**Crystals with the zinc-blende structure: bulk modulus, shear modulus and mean nearest-neighbour distance**

For each of 8 crystals with the zinc-blende structure the table gives bulk modulus, shear modulus and mean nearest-neighbour distance from rev-vdW-DF2 calculations run in VASP.

```
crystal  bulk modulus (GPa)  shear modulus (GPa)  mean nearest-neighbour distance (Å)
InN                     126                50.49                                 2.18
BN                      378               385.98                                 1.57
BAs                     134               122.80                                 2.08
ZnTe                     46                22.12                                 2.66
ZnO                     137                39.48                                 1.99
BP                      164               162.52                                 1.97
CdSe                     48                13.74                                 2.66
SiC                     215               187.97                                 1.89
```

On the whole, the mean nearest-neighbour distance is smaller for crystals whose bulk modulus is higher. In the series BN 1.57 Å, BP 1.97 Å, BAs 2.08 Å, where one element moves down its group, the mean nearest-neighbour distance rises at each step.